# Maximum zone-centre phonon frequency without LO shift and Young's modulus across a set of crystals that contain aluminium

Here we look at 19 crystals that contain aluminium. For each one, the table gives the maximum zone-centre phonon frequency without LO shift and Young's modulus, calculated with PET-OMAD-S using UPET 0.3.1.

```
crystal	max. phonon at Γ, no LO shift (cm⁻¹)	Young's modulus (GPa)
Al2CdTe4 (I-4)	332	44
AlGa7Sb8 (P3m1)	314	67
AlIn5As6 (Cm)	322	68
Al2Ga3Sb3P2 (R3m)	413	77
Al2InSbP2 (Cm)	429	82
Al2InSbN2 (I-4m2)	583	84
Al3In2P5 (R3m)	447	94
AlInB4Sb6 (Cm)	563	98
Al8AsP7 (R3m)	464	108
Al3Ga3P5N (Pmm2)	496	124
Al3P2N (Cmc2_1)	625	137
Al6CuRu2 (C2/m)	426	145
AlBP2 (R3m)	697	158
Y6AlPbC2 (P4/mmm)	504	158
AlN (R3m)	836	290
Ta6AlSiC4 (P-6m2)	650	299
Al6GaBN8 (P-42m)	869	310
YSc2AlN4 (R3m)	673	312
AlBO3 (R-3c)	1239	328
```

The crystal with the highest Young's modulus is AlBO3 (328 GPa), and the one with the lowest Young's modulus is Al2CdTe4 (44 GPa). As a rule, crystals with a higher maximum zone-centre phonon frequency without LO shift also have a higher Young's modulus, though the rule does not hold in every case. Al2InSbN2 does not follow this pattern. Its maximum zone-centre phonon frequency without LO shift of 583 cm⁻¹ is higher than the 426 cm⁻¹ of Al6CuRu2, yet its Young's modulus, 84 GPa, is lower than that of Al6CuRu2 (145 GPa).